## Calculated values of substitution energy and change in volume per atom for tellurium-doped crystals that contain sulfur

The following table contains the calculated substitution energy and change in volume per atom for 15 tellurium-doped crystals that contain sulfur. All values were obtained with MACE-MPA-0+D3(BJ) in MACE.

```
crystal    crystal structure                      defect  substitution energy (eV)  change in volume (%)
SbSI                    Pnma  Te-doped, cell of 24 atoms                       1.4                  -1.0
BiSI                    Pnma  Te-doped, cell of 24 atoms                       1.5                  -0.8
Zn2HgSeS2               P3m1  Te-doped, cell of 36 atoms                       0.4                   0.0
SbSBr                   Pnma  Te-doped, cell of 24 atoms                       1.6                   0.4
Al8Se7S                 P3m1  Te-doped, cell of 64 atoms                       1.0                   0.7
W2Mo2SeS7               P3m1  Te-doped, cell of 48 atoms                       1.7                   1.0
Sb4Se3S3                  Pm  Te-doped, cell of 40 atoms                       0.5                   1.0
Mo2SeS3                P-3m1  Te-doped, cell of 36 atoms                       0.9                   1.2
MgZnSeS                 P3m1  Te-doped, cell of 36 atoms                       0.8                   1.2
WMoSe2S2                P3m1  Te-doped, cell of 24 atoms                       0.8                   1.5
InSbS                   C2/m  Te-doped, cell of 36 atoms                       0.8                   1.8
As2S3                 P2_1/c  Te-doped, cell of 40 atoms                       0.6                   1.9
Sn2SeS3                 P3m1  Te-doped, cell of 36 atoms                       0.8                   1.9
Cd3SeS2                 Imm2  Te-doped, cell of 30 atoms                       0.8                   2.1
Mg3SeS2                P-3m1  Te-doped, cell of 24 atoms                       1.6                   2.4
```

No clear relation between the change in volume per atom and the substitution energy was found in this table. With 2.4 %, Te-doped Mg3SeS2 showed the largest change in volume per atom of all entries. At the other end, the change in volume per atom of Te-doped SbSI was -1.0 %. Defect energies were calculated for neutral defects, with atoms exchanged with the pure elements.